## Results for films that contain sulfur: surface energy and mean nearest-neighbour distance

Each of the 14 films that contain sulfur in the table was calculated with PET-MAD-S 1.6 in UPET 0.3.1, and the columns give the resulting surface energy and mean nearest-neighbour distance.

```
crystal	crystal structure	film	surface energy (J/m²)	mean nearest-neighbour distance (Å)
Hg2SeS(11-20)	P3m1	4.3 Å	0.166	2.48
PbSnS2(10-10)	R-3m	7.1 Å	0.259	2.67
K2S3(100)	Cmc2_1	7.3 Å	0.280	2.50
ZnCd2Te2S(11-20)	P3m1	8.6 Å	0.289	2.56
BaTiS4(001)	C2/c	13.9 Å	0.306	2.32
TaNb3S8(100)	Cmmm	8.5 Å	0.317	2.36
Cu2SiSeS2(010)	Imm2	22.0 Å	0.343	2.19
CdPbS2(10-10)	R-3m	3.5 Å	0.495	2.51
Zn5SeS4(11-20)	R3m	5.8 Å	0.547	2.29
Hf3S4(001)	C2/m	11.2 Å	0.571	2.53
CdBiS2Br(010)	C2/m	6.0 Å	0.580	2.61
IrS2(001)	Pa-3	11.3 Å	0.744	2.32
ThSO(100)	P4/nmm	9.8 Å	1.179	2.51
V5S4(101)	I4/m	11.8 Å	1.591	2.32
```

Across the table, knowing the surface energy of a crystal says little about its mean nearest-neighbour distance. Of all entries, V5S4(101) has the highest surface energy, 1.591 J/m², and Hg2SeS(11-20) the lowest, 0.166 J/m².